### Calculated degree of spin polarisation near the Fermi level and Fermi velocity for crystals of two elements

We use Elk to calculate, with LDA, the degree of spin polarisation near the Fermi level and Fermi velocity of 8 crystals of two elements. The table collects the results. All structures here are relaxed beforehand with PBE. The formula gives the mean atomic mass directly, independent of the calculations.

<table>
<tr><th>crystal</th><th>structure</th><th>mean atomic mass (u)</th><th>degree of spin polarisation (%)</th><th>mean Fermi velocity (×10⁵ m/s)</th></tr>
<tr><td>MnPt3</td><td>Cu3Au type</td><td>160</td><td>29</td><td>2.21</td></tr>
<tr><td>FePt3</td><td>Cu3Au type</td><td>160</td><td>42</td><td>2.75</td></tr>
<tr><td>Mn3Al</td><td>Fm-3m</td><td>48</td><td>23</td><td>1.73</td></tr>
<tr><td>FeRh</td><td>CsCl type</td><td>79</td><td>73</td><td>2.85</td></tr>
<tr><td>CoSi</td><td>CsCl type</td><td>44</td><td>44</td><td>2.57</td></tr>
<tr><td>GdZn</td><td>CsCl type</td><td>111</td><td>2</td><td>2.70</td></tr>
<tr><td>AlFe3</td><td>Fm-3m</td><td>49</td><td>42</td><td>2.38</td></tr>
<tr><td>MnCd</td><td>CsCl type</td><td>84</td><td>64</td><td>3.37</td></tr>
</table>

On the whole, the crystals with the higher degree of spin polarisation near the Fermi level also have the higher Fermi velocity. Compare MnPt3 and GdZn. The degree of spin polarisation near the Fermi level of MnPt3 is higher, 29 % against 2 %, but its Fermi velocity is lower: 2.21 ×10⁵ m/s against 2.70 ×10⁵ m/s. The 3 crystals that contain iron have a mean degree of spin polarisation near the Fermi level of 52 %, while the others average 32 %. The degree of spin polarisation near the Fermi level is highest for FeRh and lowest for GdZn: 73 % against 2 %.